Crystals that contain oxygen: density of states near the Fermi level and net spin moment per atom

Using GPAW with PW91, the density of states near the Fermi level and net spin moment per atom were calculated for 15 crystals that contain oxygen. The table shows the results. The crystal structures were relaxed beforehand with PBEsol, a different method from the one used for these values. Only the formula is needed for the mean atomic mass, so it does not depend on the calculations.

\begin{tabular}{lrrrr}
\hline
crystal & structure & DOS within 0.2 eV of the Fermi level (states/eV per atom) & net moment per atom (μB) & mean atomic mass (u) \\
\hline
TiFe3O6 & R3 & 0.52 & 1.00 & 31.1 \\
MoO2 & rutile & 0.39 & 0.65 & 42.6 \\
MnZnCd2O4 & P3m1 & 0.09 & 0.60 & 51.1 \\
SrZrFe2O6 & R32 & 0.43 & 0.59 & 38.7 \\
VMnO4 & Cmmm & 0.47 & 0.56 & 28.3 \\
Fe3NiO6 & R3 & 0.91 & 0.54 & 32.2 \\
BiFeO3 & cubic perovskite & 0.55 & 0.53 & 62.6 \\
VO2 & P4\_2/mnm & 0.50 & 0.32 & 27.6 \\
Sr2VFeO6 & P4/mmm & 0.27 & 0.29 & 37.8 \\
RuSnPb2O6 & I4/m & 0.45 & 0.20 & 73.0 \\
ZrRuPb2O6 & P4/mmm & 0.36 & 0.15 & 70.3 \\
SrCaNbFeO6 & F-43m & 0.38 & 0.10 & 37.2 \\
TiAl2BiO6 & R32 & 0.31 & 0.10 & 40.7 \\
CdCu2SnO4 & P-3m1 & 0.57 & 0.00 & 52.8 \\
MnO2 & P4\_2/mnm & 0.21 & 0.00 & 29.0 \\
\hline
\end{tabular}

Looking at the density of states near the Fermi level column, the highest value belongs to Fe3NiO6 (0.91 states/eV per atom) and the lowest to MnZnCd2O4 (0.09 states/eV per atom). The density of states near the Fermi level and the net spin moment per atom show no clear relation in this table. A mean density of states near the Fermi level of 0.26 states/eV per atom is found for the 3 crystals that contain manganese, and one of 0.47 states/eV per atom for the others.